# Defect formation energy, maximum shift of a host atom and outward shift of the neighbours, calculated for point defects in crystals that contain gallium

Listed below are defect formation energy, maximum shift of a host atom and outward shift of the neighbours of 10 point defects in crystals that contain gallium. All values were calculated with MACE-MPA-0 using MACE 0.3.16.

| crystal | crystal structure | defect | defect formation energy (eV) | max. shift of a host atom (Å) | mean outward shift of neighbours (Å) |
|---|---|---|---|---|---|
| GaInP2 | R-3m | P vacancy, cell of 27 atoms | −0.215 | 0.26 | 0.21 |
| TbYGa4 | P6/mmm | Ga vacancy, cell of 23 atoms | 1.419 | 0.25 | −0.25 |
| ZnGa4CdO8 | F-43m | Zn-on-Ga antisite, cell of 28 atoms | 2.345 | 0.13 | 0.08 |
| Ga2AsP | R3m | P-on-Ga antisite (next to 1 As and 3 P), cell of 28 atoms | 2.112 | 0.10 | −0.05 |
| AlGa2As2P | I-4m2 | As-on-Al antisite, cell of 30 atoms | 1.859 | 0.06 | 0.06 |
| AlGa4AsP4 | Cm | Ga vacancy (site 3 of 4), cell of 29 atoms | 2.815 | 0.13 | −0.12 |
| Ga3As2P | P3m1 | P-on-Ga antisite (site 3 of 6), cell of 36 atoms | 1.907 | 0.07 | −0.04 |
| AlGa4As5 | I-4 | Al-on-As antisite (next to 1 Al and 3 Ga), cell of 30 atoms | 1.860 | 0.05 | 0.02 |
| Sc3Ga2InN6 | Cm | Ga vacancy (site 2 of 2), cell of 23 atoms | 3.580 | 0.27 | 0.16 |
| Ga2InN3 | P3m1 | In vacancy (site 1 of 2), cell of 35 atoms | 5.118 | 0.05 | 0.01 |

Defect formation energy ranges from −0.215 eV for the P vacancy in GaInP2 to 5.118 eV for the In vacancy in Ga2InN3. In these data, defect formation energy does not follow maximum shift of a host atom in any clear way.